## A comparison of ionisation energy and minimum direct gap in films with (0001) faces

Using VASP 6.6.1 with HSEsol, the ionisation energy and minimum direct gap were calculated for 8 films with (0001) faces, and the results are collected in the table below. Before these calculations, the crystal structures were relaxed with r2SCAN, which is another method.

| crystal | crystal structure | film | ionisation energy (eV) | minimum direct gap (eV) |
|---|---|---|---|---|
| Na3Bi(0001) | P6_3/mmc | 9.6 Å | 3.1 | 0.5 |
| Ge(0001) | P6_3/mmc | 13.4 Å, H-capped | 4.7 | 0.9 |
| GeO2(0001) | P3_221 | 7.6 Å | 9.6 | 4.6 |
| C(0001) | P6_3/mmc | 12.4 Å, H-capped | 4.0 | 3.2 |
| Te(0001) | P3_121 | 6.0 Å | 6.1 | 1.1 |
| ScInO3(0001) | R-3 | 9.6 Å | 7.4 | 4.4 |
| Sn3N4(0001) | P6_3/m | 8.6 Å | 6.5 | 1.0 |
| Y2O3(0001) | P-3m1 | 11.6 Å | 7.4 | 5.7 |

There is a general tendency for the minimum direct gap and the ionisation energy to rise together, so a larger minimum direct gap usually comes with a higher ionisation energy. C(0001) and Sn3N4(0001) go against this tendency. C(0001) has the larger minimum direct gap of the two (3.2 eV against 1.0 eV), but its ionisation energy (4.0 eV) is lower than that of Sn3N4(0001) (6.5 eV). If the table is split, the 3 crystals that contain oxygen give a mean ionisation energy of 8.1 eV, and the remaining crystals give 4.9 eV.